## Tin-doped crystals: calculated density of states near the Fermi level and change in volume per atom

The table lists the density of states near the Fermi level and change in volume per atom of 8 tin-doped crystals, calculated with PBEsol in VASP.

```
crystal,crystal structure,defect,DOS within 0.4 eV of the Fermi level (states/eV per atom),change in volume (%)
Rh,fcc,"Sn-doped, cell of 27 atoms",1.39,1.51
Co2NiSi6,I4/mmm,"Sn-doped, cell of 36 atoms",0.24,2.21
NbMoN2,P-6m2,"Sn-doped, cell of 36 atoms",0.39,2.24
Na6HgSb,P-6m2,"Sn-doped, cell of 48 atoms",0.36,0.11
Ta2NbRu3,P4/mmm,"Sn-doped, cell of 24 atoms",0.89,-0.26
Zr2Hf3N5,R-3m,"Sn-doped, cell of 30 atoms",0.29,1.51
TiTaAl6,P4/mmm,"Sn-doped, cell of 32 atoms",0.28,1.18
Li3Mg3Ag2,Amm2,"Sn-doped, cell of 32 atoms",0.36,0.82
```

For these crystals, the change in volume per atom and the density of states near the Fermi level appear unrelated. The largest change in volume per atom belongs to Sn-doped NbMoN2 (2.24 %). The smallest belongs to Sn-doped Ta2NbRu3 (-0.26 %).